Calculated transverse speed of sound, density and mean nearest-neighbour distance of crystals of space group P6/mmm

For 11 crystals of space group P6/mmm we calculated the transverse speed of sound, density and mean nearest-neighbour distance with LDA in VASP. The values are set out in the following table.

\begin{tabular}{lrrr}
\hline
crystal & transverse speed of sound (km/s) & density (g/cm³) & mean nearest-neighbour distance (Å) \\
\hline
Hf & 2.10 & 14.4 & 2.88 \\
MgB2 & 6.89 & 2.8 & 1.99 \\
AlB2 & 6.73 & 3.2 & 1.93 \\
HfB2 & 4.77 & 11.6 & 2.02 \\
Zr & 2.49 & 7.0 & 2.93 \\
WO3 & 4.28 & 6.5 & 1.90 \\
Ti & 3.47 & 5.0 & 2.63 \\
TiB2 & 7.71 & 4.7 & 1.94 \\
BaLi5 & 1.53 & 1.8 & 3.09 \\
In2Ni3Au & 2.15 & 10.5 & 2.55 \\
NbB2 & 5.69 & 7.1 & 1.99 \\
\hline
\end{tabular}

Crystals whose mean nearest-neighbour distance is larger mostly show a lower transverse speed of sound. Compare MgB2 with WO3: mean nearest-neighbour distance 1.99 Å against 1.90 Å, transverse speed of sound 6.89 km/s against 4.28 km/s. Here the larger mean nearest-neighbour distance comes with a higher transverse speed of sound, contrary to the tendency. Splitting the table, the 5 crystals that contain boron give a mean transverse speed of sound of 6.36 km/s and the others 2.67 km/s. The transverse speed of sound ranges from 1.53 km/s for BaLi5 to 7.71 km/s for TiB2.

With LDA, calculated volumes are generally somewhat too small and the densities correspondingly somewhat too high.